Crystals of space group P-3m1 that contain nitrogen: lattice parameter a and density

In the unnamed code, with r2SCAN, the lattice parameter a and density were calculated for 9 crystals of space group P-3m1 that contain nitrogen, and the table reports the results. Unlike the other columns, the mean atomic mass comes from the formula rather than from the calculations.

| crystal | mean atomic mass (u) | a (Å) | density (g/cm³) |
|---|---|---|---|
| Sc5AlN6 | 28.0 | 3.135 | 4.280 |
| Sc2AlN3 | 26.5 | 3.087 | 4.255 |
| TaMo3N4 | 65.6 | 2.858 | 10.712 |
| Ti4V2CN | 39.9 | 2.932 | 5.099 |
| YAlInN3 | 45.5 | 3.237 | 6.374 |
| TiMo2N3 | 47.0 | 2.854 | 7.924 |
| Ti4In2NO | 56.4 | 3.053 | 6.561 |
| ZrTaN2 | 75.0 | 3.025 | 10.751 |
| YIn2N3 | 60.1 | 3.377 | 7.518 |

The mean atomic mass and the density tend to rise together: crystals with a higher mean atomic mass mostly show a higher density. The tendency does not hold for Ti4In2NO and TiMo2N3. Of the two, Ti4In2NO has the higher mean atomic mass (56.4 u against 47.0 u), while its density is lower: 6.561 g/cm³ against 7.924 g/cm³.

The lower density of Ti4In2NO comes from its volume per atom of 14.272 Å³, compared with 9.842 Å³ for TiMo2N3. This outweighs the greater mass of its atoms. Of all entries, ZrTaN2 shows the highest density and Sc2AlN3 the lowest, with 10.751 g/cm³ and 4.255 g/cm³ respectively.